# Crystals that contain calcium: volume per atom, formation energy, effective electron mass and density

The table below holds calculated values of volume per atom, formation energy, effective electron mass and density for 7 crystals that contain calcium. All of them come from PBEsol runs in CP2K 2026.2.

| crystal | volume per atom (Å³) | formation energy (eV/atom) | electron mass (mₑ) | density (g/cm³) |
|---|---|---|---|---|
| Ca3Ta4SnO14 (R-3m) | 13.0 | -2.9994 | 0.77 | 6.9 |
| SrCaZr2O6 (P4/mmm) | 14.1 | -3.2786 | 0.48 | 4.8 |
| Ca4SO3 (Pm-3m) | 16.5 | -2.5509 | 0.46 | 3.0 |
| Ca6AsPCl6 (P4/mmm) | 26.2 | -2.0560 | 0.42 | 2.5 |
| Ca6SbPCl6 (P4/mmm) | 27.7 | -1.9769 | 0.42 | 2.6 |
| Ca6BiPCl6 (P4/mmm) | 28.2 | -1.9197 | 0.42 | 2.9 |
| Ca2I3Br (C2/m) | 38.3 | -1.9267 | 0.62 | 3.9 |

A larger effective electron mass tends to go with a higher density. Ca2I3Br and SrCaZr2O6 go against this tendency: Ca2I3Br has the larger effective electron mass (0.62 mₑ against 0.48 mₑ), yet its density is lower (3.9 g/cm³ against 4.8 g/cm³). Of the crystals, 3 contain chlorine. Their mean effective electron mass is 0.42 mₑ, compared with 0.58 mₑ for the rest.

Calculations of this kind do not show whether all of these crystals can be made, and some of them exist only on paper.